### Crystals that contain oxygen: calculated minimum direct gaps

This table contains 11 crystals that contain oxygen. Their minimum direct gaps were computed in VASP with SCAN. The structures used here had been relaxed beforehand with r2SCAN. The mean atomic mass in the table is not a result of the calculations but follows from the formula.

| crystal | structure | mean atomic mass (u) | minimum direct gap (eV) |
|---|---|---|---|
| BaTiO3 | I4/m | 46.6 | 2.9 |
| K2TaVO6 | P4/mmm | 40.6 | 0.9 |
| Mg2ZnO3 | P-3m1 | 27.0 | 3.9 |
| NaAuO2 | C2/m | 63.0 | 2.1 |
| SiO2 | P6_222 | 20.0 | 6.4 |
| SiO2 | C222_1 | 20.0 | 6.2 |
| BaSr2Sn3O6 | C2 | 63.7 | 0.4 |
| K3NaCr2O8 | P-3m1 | 26.6 | 3.2 |
| Ba2CaZr3O9 | P-3m1 | 48.8 | 4.0 |
| KLaSn2O6 | I-42m | 51.1 | 2.3 |
| CaLi2SiO4 | I-42m | 18.3 | 6.7 |

A tendency is seen for the mean atomic mass to fall as the minimum direct gap rises: a larger minimum direct gap mostly goes with a lower mean atomic mass. This tendency is not followed by Ba2CaZr3O9 and K2TaVO6. Although Ba2CaZr3O9 has the larger minimum direct gap (4.0 eV, compared with 0.9 eV for K2TaVO6), its mean atomic mass of 48.8 u is higher than the 40.6 u of K2TaVO6. The minimum direct gap ranges from 0.4 eV for BaSr2Sn3O6 to 6.7 eV for CaLi2SiO4. The mean minimum direct gap is 6.4 eV for the 3 crystals that contain silicon and 2.5 eV for all others.